### Mean nearest-neighbour distance and density for a set of crystals that contain tantalum

In the table below are the mean nearest-neighbour distance and density of 10 crystals that contain tantalum. These values were not taken from elsewhere but calculated by us with EAM in LAMMPS 22 Jul 2025. Unlike the other columns, the mean atomic mass was not calculated but taken from the formula of each crystal.

```
crystal,mean atomic mass (u),mean nearest-neighbour distance (Å),density (g/cm³)
TaAlWMo (F-43m),121.9,2.802,11.958
TaMo (P4/mmm),138.4,2.778,13.794
TaW (Amm2),182.4,2.767,18.037
Ti2TaW3 (P3m1),138.0,2.759,13.540
TaWMo3 (Cm),130.5,2.732,13.468
TaMo5 (P2/m),110.1,2.725,11.472
Ta2Pt (I4/mcm),185.7,2.683,17.323
Ta5Mo3 (R32),149.1,2.661,14.270
Ta8NiPt3 (P422),174.3,2.646,16.828
Ta3AlCo8 (R3m),86.8,2.527,11.008
```

The largest mean nearest-neighbour distance in the table belongs to TaAlWMo (2.802 Å), and the smallest to Ta3AlCo8 (2.527 Å). As far as this table shows, the mean nearest-neighbour distance and the density vary independently of each other. The density of TaW and of Ti2TaW3 differs clearly (18.037 g/cm³ and 13.540 g/cm³) even though their mean nearest-neighbour distance is nearly identical (2.767 Å and 2.759 Å).